# Calculated change in volume per atom and distance to the site's neighbours for boron-doped crystals that contain nitrogen

The change in volume per atom and distance to the site's neighbours shown here for 16 boron-doped crystals that contain nitrogen were obtained by calculation, with PET-OMAD-S as the method and UPET as the program.

```
crystal    crystal structure                                                               defect  change in volume (%)  mean distance to neighbours (Å)
GaN                 wurtzite                                            B-doped, cell of 36 atoms                 -3.18                            1.651
TiW3C2N2                P3m1                                            B-doped, cell of 32 atoms                  0.40                            2.192
TaNbCN                  Pmm2                                            B-doped, cell of 32 atoms                  0.69                            2.263
V3CN2                  P-3m1                                            B-doped, cell of 24 atoms                  0.63                            2.096
Zr2AlN              P6_3/mmc                                            B-doped, cell of 32 atoms                  1.54                            2.297
Zr8C3N5                   Cm                                            B-doped, cell of 48 atoms                  0.47                            2.324
HfNbCN                   R3m  B-doped, +1.5% biaxial strain in the (0001) plane, cell of 28 atoms                  0.41                            2.259
ZrMoN2                 P-6m2                                            B-doped, cell of 36 atoms                  0.60                            2.270
Zr4C3N                  R-3m                                            B-doped, cell of 32 atoms                  0.69                            2.356
Nb4N3                 I4/mmm                                            B-doped, cell of 35 atoms                  1.06                            2.177
NbMo2CN2               P-6m2                                            B-doped, cell of 24 atoms                  0.57                            2.196
HfWN                    P31m                                            B-doped, cell of 27 atoms                  1.32                            2.195
Ti2NbCN2                P3m1                                            B-doped, cell of 24 atoms                  0.83                            2.170
WN                   WC type                                            B-doped, cell of 36 atoms                  0.39                            2.194
NbMo3C2N2               P3m1                                            B-doped, cell of 32 atoms                  0.57                            2.215
Ti2AlN              P6_3/mmc                                            B-doped, cell of 32 atoms                  1.70                            2.116
```

No crystal in the table exceeds B-doped Ti2AlN in change in volume per atom, which reaches 1.70 % there, and none falls below B-doped GaN, at -3.18 %. The change in volume per atom and the distance to the site's neighbours do not appear to be connected in any evident way here.